**Volume per atom and density for a set of crystals that contain selenium**

Here we present volume per atom and density for 12 crystals that contain selenium, all calculated with PET-OMAD-S in UPET 0.3.1.

| crystal | structure | volume per atom (Å³) | density (g/cm³) |
|---|---|---|---|
| K4SeS | P4/mmm | 34.793 | 2.127 |
| Zn6Te3SeS2 | P-4m2 | 23.949 | 5.305 |
| Ge8TeSe7 | C2/m | 22.008 | 5.949 |
| GeSeS | Cc | 25.115 | 4.048 |
| Hg4PbSe2S3 | I4mm | 22.496 | 9.328 |
| CsNaSe | half-Heusler | 38.738 | 3.356 |
| MoSe3 | ReO3 type | 29.047 | 4.757 |
| GeSe | zinc blende | 29.916 | 4.207 |
| ScAlGaInSe6 | R3 | 22.625 | 5.360 |
| Sn4Te2SeS | P2/m | 27.857 | 6.267 |
| SrPb3Se2S2 | R-3m | 27.470 | 7.037 |
| MgZn2CdSe4 | Pm | 24.697 | 4.903 |

The volume per atom ranges from 22.008 Å³ for Ge8TeSe7 to 38.738 Å³ for CsNaSe. The density and the volume per atom broadly move in opposite directions: where the density is higher, the volume per atom is mostly smaller. An exception appears for Sn4Te2SeS and Zn6Te3SeS2, where Sn4Te2SeS has the higher density (6.267 g/cm³ against 5.305 g/cm³) but a larger volume per atom (27.857 Å³ against 23.949 Å³). Although Sn4Te2SeS has the larger volume per atom, it is the denser of the two because its atoms are heavier on average, at 105 u against 77 u for Zn6Te3SeS2.